The band gap and net spin moment per atom of the 6 crystals that contain oxygen in the following table are calculated values, obtained with mBJ as implemented in VASP 6.6.1. Before these calculations, all structures were relaxed with r2SCAN.

| crystal | band gap (eV) | net moment per atom (μB) |
|---|---|---|
| Sr2NiWO6 (Fm-3m) | 3.201 | 0.20 |
| MnCuO2 (P-1) | 1.217 | 0.00 |
| CoCO3 (R-3c) | 4.460 | 0.60 |
| NbFeO4 (P2/c) | 1.902 | 0.83 |
| NiCO3 (R-3c) | 5.278 | 0.00 |
| La2AlFeO6 (C2/m) | 2.092 | 0.50 |

The band gap and the net spin moment per atom show no clear relation to each other in this table.